### Crystals of two elements: density of states near the Fermi level, mean nearest-neighbour distance and density

The table below lists density of states near the Fermi level, mean nearest-neighbour distance and density for 13 crystals of two elements, calculated with optB86b-vdW in VASP. The average atomic mass column is taken from the chemical formula, not computed.

```
crystal	DOS within 0.2 eV of the Fermi level (states/eV per atom)	mean nearest-neighbour distance (Å)	density (g/cm³)	mean atomic mass (u)
SrIr2 (cubic Laves)	1.05	2.88	13.7	157.35
Al7Cd (P4/mmm)	0.43	2.86	3.6	37.66
AlGe (Cmmm)	0.45	2.85	4.6	49.81
NiSi (rock salt)	0.58	2.36	5.5	43.39
Li2Sn (antifluorite)	0.67	2.84	3.1	44.20
ZrN (NiAs type)	0.27	2.29	7.3	52.62
LiPt (CsCl type)	0.35	2.54	13.3	101.01
ZnAl7 (P4/mmm)	0.39	2.84	3.2	31.78
InAg2 (P6_3/mmc)	0.25	2.80	9.6	110.19
LiZn (CsCl type)	0.32	2.66	4.2	36.16
Cr3B4 (Immm)	0.67	1.92	6.0	28.46
AlRu7 (Fm-3m)	1.17	2.68	11.2	91.81
Nb3W5 (Im-3m)	0.45	2.78	15.1	149.74
```

Sorting by density roughly sorts by mean atomic mass as well, with a higher density usually meaning a higher mean atomic mass. The tendency breaks for Cr3B4 and Li2Sn. Although the density of Cr3B4 (6.0 g/cm³) is higher than that of Li2Sn (3.1 g/cm³), the mean atomic mass of Cr3B4 (28.46 u) is lower than that of Li2Sn (44.20 u). Volume per atom: 23.4 Å³ for Li2Sn, 7.9 Å³ for Cr3B4. With density equal to mean atomic mass over volume per atom, this difference is what makes Li2Sn less dense, even though its atoms are heavier. Density ranges from 3.1 g/cm³ for Li2Sn to 15.1 g/cm³ for Nb3W5.